Crystals with the cubic Laves structure: elastic constant C44, lattice parameter a and electron mean free path at 300 K

For 10 crystals with the cubic Laves structure, the elastic constant C44, lattice parameter a and electron mean free path at 300 K given below were obtained from r2SCAN calculations carried out in the unnamed plane-wave code.

| crystal | C44 (GPa) | a (Å) | electron mean free path at 300 K (nm) |
|---|---|---|---|
| V2W | 96.63 | 6.9618 | 9.38 |
| NbZn2 | 93.76 | 7.0695 | 7.98 |
| V2Mo | 77.94 | 6.9774 | 7.39 |
| LaPt2 | 75.96 | 7.8236 | 10.02 |
| HfZn2 | 68.47 | 7.2815 | 2.14 |
| LaRh2 | 64.95 | 7.6510 | 6.68 |
| YAl2 | 59.50 | 7.8535 | 7.64 |
| TaNb2 | 54.30 | 7.6288 | 4.94 |
| SrAl2 | 42.09 | 8.2646 | 8.19 |
| LaMg2 | 24.23 | 8.7939 | 3.81 |

Elastic constant C44 and lattice parameter a are negatively correlated in this set: crystals whose elastic constant C44 is higher mostly have a smaller lattice parameter a. This does not apply to every pair. LaPt2 has a higher elastic constant C44 than TaNb2 (75.96 GPa and 54.30 GPa) and nevertheless a larger lattice parameter a (7.8236 Å and 7.6288 Å). The elastic constant C44 ranges from 24.23 GPa for LaMg2 to 96.63 GPa for V2W.